### The density and bulk modulus of crystals of space group R3m

The table below lists the density and bulk modulus of 7 crystals of space group R3m, all calculated with SevenNet-0+D3(BJ) in SevenNet.

| crystal | density (g/cm³) | bulk modulus (GPa) |
|---|---|---|
| Mg2Zn3Cd2Se7 | 4.8 | 54.13 |
| NbSbN2Cl2 | 4.9 | 44.48 |
| LaScSb2O6 | 4.9 | 59.75 |
| Mg2Zn3Cd2Te7 | 5.2 | 43.26 |
| In5As4P | 5.4 | 53.61 |
| GaInTeSe | 5.5 | 26.75 |
| Y2ScInN4 | 6.2 | 162.92 |

At the top end of the density values sits Y2ScInN4 with 6.2 g/cm³. At the bottom end is Mg2Zn3Cd2Se7 with 4.8 g/cm³. The bulk modulus and the density vary largely independently of each other across the table. Splitting the table, we find a mean density of 5.7 g/cm³ for the 3 crystals that contain indium and of 5.0 g/cm³ for all others.